Crystals that contain silver compared by maximum zone-centre phonon frequency without LO shift, bulk modulus and volume per atom

Using the unnamed code, the maximum zone-centre phonon frequency without LO shift, bulk modulus and volume per atom of 14 crystals that contain silver were calculated with PBE. The results are set out in the table below. The mean atomic mass needs no calculation of this kind, since it follows from the formula alone.

| crystal | structure | max. phonon at Γ, no LO shift (cm⁻¹) | bulk modulus (GPa) | mean atomic mass (u) | volume per atom (Å³) |
|---|---|---|---|---|---|
| LaTi2AgO6 | P4/mmm | 715.29 | 184 | 44 | 11.972 |
| AlAgSeS | R3m | 509.48 | 47 | 61 | 24.156 |
| Li2MgZnAg4 | R-3m | 326.49 | 59 | 67 | 16.631 |
| Li3Ag3Sn2 | Pmm2 | 338.83 | 52 | 73 | 18.395 |
| LiZrNbAg | Pmm2 | 432.42 | 87 | 75 | 18.300 |
| Ag2O | Pn-3m | 511.36 | 70 | 77 | 18.573 |
| CaAg2IN | P4/mmm | 376.00 | 60 | 79 | 20.780 |
| Cu2AgSn | P4/mmm | 164.69 | 97 | 88 | 16.259 |
| CdAg2GeSe4 | I-42m | 248.68 | 47 | 90 | 27.289 |
| ZnAg6Si | Pmm2 | 233.01 | 92 | 93 | 17.105 |
| CuAgPd2 | C2/m | 210.85 | 140 | 96 | 15.113 |
| Sc2Nb2AgAu | Cm | 267.49 | 110 | 97 | 19.297 |
| MgZrTlAg | F-43m | 195.37 | 78 | 107 | 21.201 |
| MgHfTlAg | F-43m | 195.45 | 79 | 129 | 20.999 |

On the whole, the bulk modulus is lower where the volume per atom is larger, though the tendency is not without exceptions. Not every pair fits, however. For Sc2Nb2AgAu and Li2MgZnAg4 the volume per atom is 19.297 Å³ and 16.631 Å³, and the bulk modulus is 110 GPa and 59 GPa, so the larger volume per atom here goes with the higher bulk modulus.

PBE usually gives volumes slightly larger than measured, and so densities that are slightly too low.